# The elastic constant C44, minimum optical phonon frequency, elastic constant C13 and elastic constant C11 of crystals of space group I4/mmm

This table covers 10 crystals of space group I4/mmm. Their elastic constant C44, minimum optical phonon frequency, elastic constant C13 and elastic constant C11 were obtained from calculations with MACE-MPA-0 in MACE.

| crystal | C44 (GPa) | min. optical phonon at Γ (cm⁻¹) | C13 (GPa) | C11 (GPa) |
|---|---|---|---|---|
| Fe2CoNi2 | 121.7 | 155 | 164.12 | 190 |
| Co2Cu | 117.7 | 149 | 133.99 | 291 |
| TaPt2 | 92.8 | 114 | 166.11 | 318 |
| FeCo2Pd2 | 100.9 | 90 | 146.85 | 205 |
| Co4IrSi10 | 92.3 | 78 | 163.42 | 280 |
| MgCd2N2 | 10.9 | 63 | 55.71 | 158 |
| SrGe4 | 9.7 | 53 | 30.50 | 81 |
| HfTa2O6 | 20.9 | 41 | 174.96 | 394 |
| TiNbSi4 | 83.8 | -126 | 122.81 | 232 |
| Ge3Te2S | 16.3 | -138 | 12.88 | 94 |

Of all entries, the highest minimum optical phonon frequency belongs to Fe2CoNi2 (155 cm⁻¹) and the lowest minimum optical phonon frequency to Ge3Te2S (-138 cm⁻¹). The minimum optical phonon frequency and the elastic constant C44 tend to rise together in this table. One departure from the trend concerns MgCd2N2 and TiNbSi4. The minimum optical phonon frequency is 63 cm⁻¹ for MgCd2N2 and -126 cm⁻¹ for TiNbSi4, while the elastic constant C44 is 10.9 GPa and 83.8 GPa respectively, so the elastic constant C44 of MgCd2N2 is lower. Following common practice, the table gives imaginary phonon frequencies as negative numbers. A structure with such a frequency is not stable in the form shown.